# Crystals of three elements: effective electron mass and density

Listed below are 13 crystals of three elements, each with its effective electron mass and density, all calculated with r2SCAN+rVV10 as implemented in the unnamed code.

\begin{tabular}{lrr}
\hline
crystal & electron mass (mₑ) & density (g/cm³) \\
\hline
C4S3Br4 (P-1) & 1.4 & 3.1 \\
Ca2PtO4 (Pbam) & 1.0 & 6.5 \\
TaGaO4 (P2/c) & 0.9 & 8.3 \\
ZnPbF4 (Cmc2\_1) & 0.8 & 7.1 \\
W2MoO6 (P3m1) & 0.6 & 9.2 \\
MgSnS2 (P4/nmm) & 0.6 & 3.3 \\
Cs2SnCl6 (Fm-3m) & 0.5 & 3.6 \\
MgSiO3 (P2\_1/c) & 0.4 & 3.2 \\
MgZnO2 (P3m1) & 0.3 & 4.3 \\
SnPbO2 (Cmc2\_1) & 0.3 & 8.3 \\
Ge2SeS (P2\_1/c) & 0.3 & 4.7 \\
ZnCd2S3 (Imm2) & 0.2 & 4.7 \\
PbBi2Te4 (R-3m) & 0.1 & 7.7 \\
\hline
\end{tabular}

The effective electron mass and the density show no discernible correlation here. A mean density of 3.6 g/cm³ is found for the 3 crystals that contain magnesium, as against 6.3 g/cm³ for the rest of the table. Within this set, the highest density belongs to W2MoO6 (9.2 g/cm³), while the lowest density is found for C4S3Br4 (3.1 g/cm³).